For 12 crystals that contain silver, the density and mean nearest-neighbour distance were calculated with r2SCAN using VASP and are given below. Only the chemical formula is needed for the mean atomic mass, so it is not a result of the calculations.

| crystal | density (g/cm³) | mean nearest-neighbour distance (Å) | mean atomic mass (u) |
|---|---|---|---|
| CaAg2SiO4 (I-42m) | 5.4 | 1.9081 | 43.5 |
| K4NbVAg2S8 (F222) | 3.0 | 2.5360 | 48.3 |
| NiCu2Ag (P4/mmm) | 9.6 | 2.6000 | 73.4 |
| Ag5SnPbO6 (P312) | 8.3 | 2.1575 | 73.9 |
| Ag2BrCl (P-4m2) | 4.8 | 2.6212 | 82.8 |
| AgRu (P4/mmm) | 11.3 | 2.6230 | 104.5 |
| YAgSn (P6_3mc) | 7.3 | 2.8880 | 105.2 |
| AgSbTeSe (R3m) | 7.0 | 2.9177 | 109.1 |
| InAg (Pm) | 8.8 | 2.8843 | 111.3 |
| La4MgIn3Ag8 (Pm-3m) | 7.9 | 3.1060 | 111.7 |
| ZnAgAuGeTe4 (P2) | 6.6 | 2.6679 | 119.2 |
| AgSbTe2 (P4_2/mmc) | 7.2 | 2.9719 | 121.2 |

Crystals with a higher mean atomic mass mostly have a larger mean nearest-neighbour distance as well. ZnAgAuGeTe4 does not follow this tendency: its mean atomic mass is higher than that of AgSbTeSe (119.2 u compared with 109.1 u), yet its mean nearest-neighbour distance is smaller (2.6679 Å compared with 2.9177 Å). La4MgIn3Ag8 shows the largest mean nearest-neighbour distance in the table, 3.1060 Å, while CaAg2SiO4 shows the smallest, 1.9081 Å.

Calculations of this kind cannot tell whether each of these crystals can be prepared, and some of them exist only on paper.